I've put the density and volume per atom of 10 crystals that contain indium into the table below. The figures come from PBEsol calculations run in Quantum ESPRESSO 7.5. I worked out the mean atomic mass from each formula, so it isn't a product of the calculations.

```
crystal              density (g/cm³)  volume per atom (Å³)  mean atomic mass (u)
Li5In3O4 (C2/m)                  4.6                 13.27                 36.93
YSc5InN7 (Cm)                    5.3                 11.80                 37.61
ScIn3B2N6 (Cm)                   5.9                 11.56                 41.26
Zn2GaIn3O8 (R-3m)                6.6                 12.07                 48.07
AlGaIn2P4 (Pmm2)                 4.1                 22.65                 56.28
AlInAsP (R3m)                    4.3                 24.06                 61.92
In2CuAuO4 (C2/m)                 8.2                 14.02                 69.27
AlGaIn2SbAs3 (Cm)                5.2                 26.92                 84.11
InTlCu2Se4 (P222_1)              6.4                 24.53                 95.27
In6SbAs5 (P3m1)                  5.6                 29.24                 98.77
```

I can't see any clear relation between mean atomic mass and density in this table. The 3 crystals that contain aluminium have a mean density of 4.5 g/cm³, compared with 6.1 g/cm³ for the rest.